Change in volume per atom and substitution energy of point defects in crystals that contain copper

The change in volume per atom and substitution energy of 8 point defects in crystals that contain copper fill the table below. None of these numbers is measured. The unnamed code computes them all with r2SCAN.

\begin{tabular}{lrrrr}
\hline
crystal & crystal structure & defect & change in volume (\%) & substitution energy (eV) \\
\hline
Cu3Pd & Cu3Au type & Ag-doped, cell of 32 atoms & 0.48 & 0.648 \\
AlCu & C2/m & Cd-doped, cell of 30 atoms & 1.33 & 0.632 \\
Cu3Sn & P6\_3/mmc & Zn-doped, cell of 24 atoms & -2.43 & -0.161 \\
InCuSe2 & I-42d & Li-doped, cell of 40 atoms & -1.26 & -0.217 \\
Al3NiCu & P3m1 & Pd-doped, cell of 45 atoms & 1.08 & -0.225 \\
SrCuAs & P6\_3/mmc & Pd-doped, cell of 24 atoms & 0.85 & -0.543 \\
CuRh2Si & Heusler & Zn-doped, cell of 32 atoms & 0.29 & -0.735 \\
Cu2ZnSnS4 & I-4 & Sc-doped, cell of 32 atoms & -0.18 & -3.168 \\
\hline
\end{tabular}

Knowing the change in volume per atom of a crystal here tells us little about its substitution energy. The substitution energy ranges from -3.168 eV for Sc-doped Cu2ZnSnS4 up to 0.648 eV for Ag-doped Cu3Pd. All defects here carry no charge, and their energies assume that atoms are exchanged with the pure elements.